This table lists the density, minimum optical phonon frequency and maximum zone-centre phonon frequency without LO shift of 14 crystals of space group P2/m, which I calculated with MACE-MPA-0+D3(BJ) in MACE. The column with the mean atomic mass comes from the formulas, not from the calculations.

```
crystal    density (g/cm³)  mean atomic mass (u)  min. optical phonon at Γ (cm⁻¹)  max. phonon at Γ, no LO shift (cm⁻¹)
LiInI2Br2             4.89                    89                               57                                 252.3
MgZnCl4               2.93                    39                               86                                 315.1
Bi4Te4SeS             7.68                   146                               44                                 197.1
MgZnBr4               4.45                    68                               65                                 280.0
CuSbI4                5.60                   115                              -64                                 169.1
InCuI2Br2             5.54                    99                              -47                                 203.3
MnPbI2Cl2             5.02                    98                               47                                 198.8
MgZnI4                5.09                   100                               43                                 243.5
HfSeS                 7.08                    97                               53                                 306.6
HfTeSe                7.90                   128                               53                                 190.6
CdPbI4                5.95                   138                               33                                 120.4
ZrSi2GeO8             5.07                    29                              150                                 859.7
GaCuI4                5.85                   107                               21                                 176.0
GaCuBr4               4.95                    75                               43                                 218.4
```

The maximum zone-centre phonon frequency without LO shift is highest for ZrSi2GeO8, at 859.7 cm⁻¹, and lowest for CdPbI4, at 120.4 cm⁻¹. I see a tendency for crystals with a higher maximum zone-centre phonon frequency without LO shift to have a lower mean atomic mass, with some exceptions. This does not hold for Bi4Te4SeS and CuSbI4: Bi4Te4SeS has the higher maximum zone-centre phonon frequency without LO shift of the two, 197.1 cm⁻¹ against 169.1 cm⁻¹, and still the higher mean atomic mass, 146 u against 115 u. The tendency likewise fails for MgZnI4 against MnPbI2Cl2. The maximum zone-centre phonon frequency without LO shift is higher for MgZnI4 (243.5 cm⁻¹) than for MnPbI2Cl2 (198.8 cm⁻¹), while the mean atomic mass is higher for MgZnI4 (100 u) than for MnPbI2Cl2 (98 u). If a phonon frequency below is negative, read it as imaginary. The structure is then not stable in this form.